Point defects in crystals that contain tungsten: calculated outward shift of the neighbours and maximum shift of a host atom

The following values of outward shift of the neighbours and maximum shift of a host atom were obtained from PET-OMAD-S calculations in UPET for 9 point defects in crystals that contain tungsten.

| crystal | crystal structure | defect | mean outward shift of neighbours (Å) | max. shift of a host atom (Å) |
|---|---|---|---|---|
| ZnCdW2O8 | P2 | W vacancy (4-fold site), cell of 23 atoms | −0.19 | 1.199 |
| TiWN2 | P3m1 | N vacancy (next to 3 Ti and 1 W), cell of 31 atoms | −0.17 | 0.226 |
| W2MoSi6 | C222 | Si vacancy (next to 3 Mo, 5 Si and 2 W), cell of 35 atoms | −0.04 | 0.160 |
| W2B | I4/mcm | W vacancy, −2% biaxial strain in the (001) plane, cell of 23 atoms | −0.03 | 0.119 |
| Ti2Al12WMo | I4/mmm | Mo-on-Ti antisite, cell of 32 atoms | 0.00 | 0.104 |
| W3Si4Ge2 | Fmm2 | Ge-on-W antisite (next to 2 Ge and 8 Si), cell of 27 atoms | 0.06 | 0.081 |
| NbWO4 | Cmmm | Nb-on-W antisite, cell of 24 atoms | 0.05 | 0.078 |
| WMo2Ge6 | C2/m | Mo-on-Ge antisite (next to 5 Ge and 5 Mo), cell of 27 atoms | −0.02 | 0.058 |
| NbW2 | I4/mmm | Nb vacancy, cell of 26 atoms | −0.02 | 0.021 |

The largest outward shift of the neighbours in the table belongs to the Ge-on-W antisite in W3Si4Ge2, at 0.06 Å, and the smallest to the W vacancy in ZnCdW2O8, at −0.19 Å. On the whole, a larger maximum shift of a host atom goes together with a smaller outward shift of the neighbours in this table. The tendency does not hold for every pair. For the Ge-on-W antisite in W3Si4Ge2, the maximum shift of a host atom is larger than for the Nb vacancy in NbW2 (0.081 Å and 0.021 Å), but the outward shift of the neighbours is larger (0.06 Å and −0.02 Å).